## Computed density and basal-plane Drude plasma energy for crystals of three elements

The following table gives calculated density and basal-plane Drude plasma energy for 10 crystals of three elements. The calculations used PBEsol and were carried out in VASP.

```
crystal,structure,density (g/cm³),basal-plane Drude plasma energy (eV)
TaRhW2,P4/mmm,17.2,6.4
CoNiPt2,R-3m,16.2,7.3
Ta3WC2,P3m1,15.6,4.4
Cu3AgPt2,P3m1,14.0,7.5
FeCo2Ni,P4/mmm,9.1,6.2
LaRu2Ge2,I4/mmm,8.8,3.2
CuAgSn,R-3m,8.5,7.2
Ga2PbH2,P-3m1,7.7,3.8
Al2CuAg,P4/mmm,6.4,8.3
Al2NiCu2,R3m,6.3,5.7
```

Of the crystals listed, Al2CuAg has the highest basal-plane Drude plasma energy (8.3 eV) and LaRu2Ge2 has the lowest basal-plane Drude plasma energy (3.2 eV). Knowing the density of a crystal in this set does not tell you much about its basal-plane Drude plasma energy. Averaged over the 3 crystals that contain silver, the basal-plane Drude plasma energy is 7.7 eV, compared with 5.3 eV for the remaining crystals.